# Table of densities of states near the Fermi level for crystals that contain tellurium

8 crystals that contain tellurium. Columns: densities of states near the Fermi level. Values calculated with PBE+D3(BJ), run in VASP. Crystal structures were relaxed with PBE before these calculations. Note on mean atomic mass: derived from the formula only.

| crystal | structure | mean atomic mass (u) | DOS within 0.2 eV of the Fermi level (states/eV per atom) |
|---|---|---|---|
| GeSnTe4 | Cmmm | 117.0 | 0.89 |
| AuSbTe2 | R3m | 143.5 | 0.60 |
| CdSnTe3 | R3m | 122.8 | 0.56 |
| AuSnTeSe | R3m | 130.6 | 0.43 |
| CuSnTeSe | R3m | 97.2 | 0.39 |
| LiSnTeSe | R3m | 83.1 | 0.33 |
| Al4AsPTe3 | P-6m2 | 66.3 | 0.30 |
| Bi2TeO2 | I4/mmm | 115.5 | 0.05 |

In most rows a higher mean atomic mass goes with a higher density of states near the Fermi level. Exception: AuSnTeSe has the higher mean atomic mass (130.6 u vs 117.0 u for GeSnTe4), but its density of states near the Fermi level is lower (0.43 states/eV per atom vs 0.89 states/eV per atom). Similar mean atomic mass, different density of states near the Fermi level: GeSnTe4 (117.0 u, 0.89 states/eV per atom) and Bi2TeO2 (115.5 u, 0.05 states/eV per atom). The highest density of states near the Fermi level belongs to GeSnTe4 (0.89 states/eV per atom) and the lowest to Bi2TeO2 (0.05 states/eV per atom).

Not all of these crystals are necessarily makeable. This type of calculation does not decide that, and some exist only on paper.